We ran HSE06@PBE calculations in GPAW 26.7.0 for 8 crystals that contain germanium, and the table shows the resulting band gaps. The structures used here were relaxed beforehand with PBE. Keep in mind that the mean atomic mass comes from the chemical formula, not from the calculations.

| crystal | band gap (eV) | mean atomic mass (u) |
|---|---|---|
| Zr2SiGeO8 (I-4) | 6.029 | 34.26 |
| SiGeO4 (P-6m2) | 5.914 | 27.45 |
| BaZr2GeO6 (Pmm2) | 4.670 | 48.84 |
| HfGe2SnO6 (P4/mmm) | 2.741 | 53.85 |
| Ge3Sn3N8 (Imm2) | 1.251 | 49.01 |
| HfGeTe4 (Cmc2_1) | 0.906 | 126.92 |
| GeSn5N8 (I-4) | 0.809 | 55.59 |
| Ge2SnTe3 (C2/m) | 0.593 | 107.80 |

The largest band gap in this set belongs to Zr2SiGeO8 (6.029 eV). The smallest belongs to Ge2SnTe3 (0.593 eV). Crystals with a larger band gap tend to have a lower mean atomic mass, though not in every case. An example that goes the other way: the band gap of Zr2SiGeO8 (6.029 eV) is larger than that of SiGeO4 (5.914 eV), and still Zr2SiGeO8 has a higher mean atomic mass, 34.26 u compared with 27.45 u. If you split the table, the 4 crystals that contain oxygen come to a mean band gap of 4.838 eV, compared with 0.890 eV for the rest.